## Calculated volume per atom and density of states near the Fermi level for crystals of space group Cmmm

Here we have 17 crystals of space group Cmmm, and for each one the table lists the volume per atom and density of states near the Fermi level, which we calculated with PBE in CP2K 2026.2.

| crystal | volume per atom (Å³) | DOS within 0.2 eV of the Fermi level (states/eV per atom) |
|---|---|---|
| HfSnS4 | 23.445 | 0.1 |
| TaAlS4 | 20.003 | 0.2 |
| CuBiH4 | 11.678 | 0.2 |
| TaIrO4 | 11.397 | 0.2 |
| Al4CuAg | 17.997 | 0.3 |
| InSbTe2O2 | 23.887 | 0.3 |
| Ti4CN3 | 9.752 | 0.4 |
| TaSi | 15.714 | 0.4 |
| InSbSe2O2 | 20.620 | 0.5 |
| NbMo3 | 16.275 | 0.5 |
| TaTeO | 18.722 | 0.6 |
| FeCo | 11.494 | 0.8 |
| TiW2 | 16.044 | 1.0 |
| V3Mn | 12.734 | 1.0 |
| Zr2VW3 | 17.188 | 1.1 |
| TiW | 16.143 | 1.4 |
| ZrHf | 22.727 | 1.6 |

Density of states near the Fermi level and volume per atom don't seem to be connected in any clear way for these crystals. The volume per atom spans from 9.752 Å³ for Ti4CN3 up to 23.887 Å³ for InSbTe2O2.